Crystals that contain oxygen: calculated effective electron mass and band gap

All entries in the table below, the effective electron mass and band gap of 8 crystals that contain oxygen, are results of calculations with PBE performed in CP2K. These calculations start from structures previously relaxed with PBEsol.

| crystal | electron mass (mₑ) | band gap (eV) |
|---|---|---|
| HfSiN2O (Cc) | 0.83 | 3.8 |
| ScAl2GaO6 (I-42m) | 0.72 | 2.3 |
| LiHf2InO6 (Pmm2) | 0.55 | 2.2 |
| Ba3Sn2O7 (I4/mmm) | 0.35 | 1.9 |
| Zr2GeSnO8 (P-4m2) | 0.28 | 1.0 |
| MgCdGe2O6 (Pmn2_1) | 0.26 | 1.8 |
| ZrSn2PbO6 (Fm-3m) | 0.25 | 1.7 |
| MgZn6O7 (C2/m) | 0.21 | 1.2 |

There is a general tendency for the band gap to be larger where the effective electron mass is larger. Compare Zr2GeSnO8 with ZrSn2PbO6. Although Zr2GeSnO8 has the larger effective electron mass (0.28 mₑ versus 0.25 mₑ), its band gap of 1.0 eV is smaller than that of ZrSn2PbO6, which is 1.7 eV. The 3 crystals that contain tin have a mean effective electron mass of 0.29 mₑ, the others one of 0.51 mₑ.

Calculations of this kind do not tell us whether all of these crystals can be made, and some of them exist only on paper.